For 7 films with (110) faces that contain iridium, the mean nearest-neighbour distance, density of states near the Fermi level and work function were calculated with r2SCAN using VASP, and the results are collected in the following table.

| crystal | crystal structure | film | mean nearest-neighbour distance (Å) | DOS within 0.2 eV of the Fermi level (states/eV per atom) | work function (eV) |
|---|---|---|---|---|---|
| Al2RhIr(110) | P4/mmm | 10.5 Å | 2.537 | 0.348 | 5.050 |
| Ir(110) | fcc | 8.1 Å | 2.609 | 1.154 | 4.934 |
| Al2CuIr(110) | Cmme | 6.4 Å | 2.511 | 0.458 | 4.833 |
| NiIrSiGe(110) | Pmm2 | 6.8 Å | 2.374 | 0.390 | 4.728 |
| Ta2NbIr(110) | Heusler | 9.0 Å | 2.707 | 0.703 | 4.636 |
| MgIr2Si(110) | Heusler | 8.4 Å | 2.527 | 0.456 | 4.532 |
| LiGa2Ir(110) | Heusler | 6.4 Å | 2.569 | 0.413 | 4.423 |

With 5.050 eV, Al2RhIr(110) shows the largest work function of the set, whereas LiGa2Ir(110), at 4.423 eV, shows the smallest work function. Comparing mean nearest-neighbour distance with work function across the table reveals no clear pattern.